### Results for crystals of space group P6/mmm: formation energy and degree of spin polarisation near the Fermi level

The table below lists the formation energy and degree of spin polarisation near the Fermi level of 12 crystals of space group P6/mmm. All values were calculated with PBEsol in Quantum ESPRESSO 7.5.

| crystal | formation energy (eV/atom) | degree of spin polarisation (%) |
|---|---|---|
| CrP2 | 0.397 | 41.8 |
| Li3LaMn2 | 0.367 | 36.5 |
| CdCo | 0.327 | 53.3 |
| YRu3Pb2 | 0.304 | 10.7 |
| LaMn2Ag3 | 0.145 | 42.9 |
| LaMn2Co3 | 0.081 | 2.9 |
| LaCo5 | 0.031 | 80.5 |
| YCo5 | -0.079 | 78.3 |
| ScCo5 | -0.086 | 76.5 |
| LaMn2Ni3 | -0.095 | 15.1 |
| YRu3Sn2 | -0.108 | 5.8 |
| TiGa2 | -0.339 | 26.5 |

The degree of spin polarisation near the Fermi level does not follow the formation energy in any evident way. The degree of spin polarisation near the Fermi level ranges from 2.9 % for LaMn2Co3 to 80.5 % for LaCo5.